Calculated maximum gap near the Fermi level, maximum shift of a host atom and outward shift of the neighbours for point defects in crystals that contain zinc

All values of maximum gap near the Fermi level, maximum shift of a host atom and outward shift of the neighbours in this table come from PBEsol calculations performed with the unnamed code on 8 point defects in crystals that contain zinc.

| crystal | crystal structure | defect | max. gap near the Fermi level (eV) | max. shift of a host atom (Å) | mean outward shift of neighbours (Å) |
|---|---|---|---|---|---|
| Zn2Cd3Te3S2 | R3m | S vacancy (next to 3 Cd and 1 Zn), cell of 29 atoms | 0.4 | 0.8 | -0.22 |
| CaZn5O6 | P3m1 | O vacancy (site 2 of 6), cell of 35 atoms | 0.9 | 0.3 | -0.18 |
| ZnCd2TeSe2 | Cm | Se vacancy (next to 2 Cd and 2 Zn), cell of 35 atoms | 1.0 | 0.8 | -0.04 |
| ZnCd5S6 | P3m1 | S vacancy (site 3 of 6), cell of 47 atoms | 1.2 | 0.5 | -0.29 |
| Mg4ZnCdO6 | Pm | O vacancy (next to 5 Mg and 1 Zn), cell of 23 atoms | 1.4 | 0.5 | -0.01 |
| Mg3Zn2O5 | R-3m | Mg-on-Zn antisite, cell of 40 atoms | 2.6 | 0.0 | -0.02 |
| Mg5ZnO6 | Cm | Mg vacancy (site 5 of 5), cell of 35 atoms | 2.7 | 0.2 | 0.18 |
| Mg7ZnO8 | Cmmm | Zn-on-Mg antisite (site 4 of 4), cell of 64 atoms | 3.5 | 0.0 | 0.02 |

The smallest maximum gap near the Fermi level is found for the S vacancy in Zn2Cd3Te3S2 (0.4 eV), the largest maximum gap near the Fermi level for the Zn-on-Mg antisite in Mg7ZnO8 (3.5 eV). There is a general tendency for the maximum gap near the Fermi level to be larger where the outward shift of the neighbours is larger. This does not hold for the O vacancy in CaZn5O6 compared with the S vacancy in ZnCd5S6. With a larger outward shift of the neighbours, -0.18 Å versus -0.29 Å, the O vacancy in CaZn5O6 nonetheless has a smaller maximum gap near the Fermi level, 0.9 eV versus 1.2 eV. Splitting the table into the 4 crystals that contain magnesium and the rest gives mean values of maximum gap near the Fermi level of 2.5 eV and 0.9 eV, respectively.